### Mean nearest-neighbour distance and effective hole mass for crystals that contain hafnium

Using rev-vdW-DF2 as implemented in VASP 6.6.1, the mean nearest-neighbour distance and effective hole mass were calculated for 18 crystals that contain hafnium. The results are shown below.

```
crystal            mean nearest-neighbour distance (Å)  hole mass (mₑ)
MgHfGe2O5 (P3m1)                                 2.027            4.68
ZrHfMo4O16 (C2/m)                                1.797            2.35
HfSnS4 (P3m1)                                    2.567            0.86
HfPtSe2S2 (Pm)                                   2.488            0.80
HfPtSnS6 (Cm)                                    2.471            0.74
Zr2HfS6 (P-31m)                                  2.548            0.70
Hf3Si3N8 (R-3m)                                  1.974            0.67
HfPtSe4 (P2_1/m)                                 2.577            0.61
HfSnSe2S2 (P3m1)                                 2.626            0.58
HfSnO3 (R-3)                                     2.102            0.58
Hf2PtS6 (C2/m)                                   2.479            0.57
HfSnSeS3 (P3m1)                                  2.590            0.31
Hf3Se5S (R3)                                     2.614            0.30
ZrHfPtSe6 (R3)                                   2.602            0.30
HfTiS4 (P3m1)                                    2.486            0.29
HfSe2 (CdI2 type)                                2.674            0.28
Hf2Se3S (Pm)                                     2.606            0.26
HfSeS (P2/m)                                     2.587            0.26
```

The 3 crystals that contain oxygen have a mean effective hole mass of 2.54 mₑ. The others have a mean of 0.50 mₑ. On the whole, the effective hole mass decreases as the mean nearest-neighbour distance increases. Not every pair follows this. Although HfSnS4 has a larger mean nearest-neighbour distance than HfSnO3 (2.567 Å against 2.102 Å), its effective hole mass is larger (0.86 mₑ against 0.58 mₑ).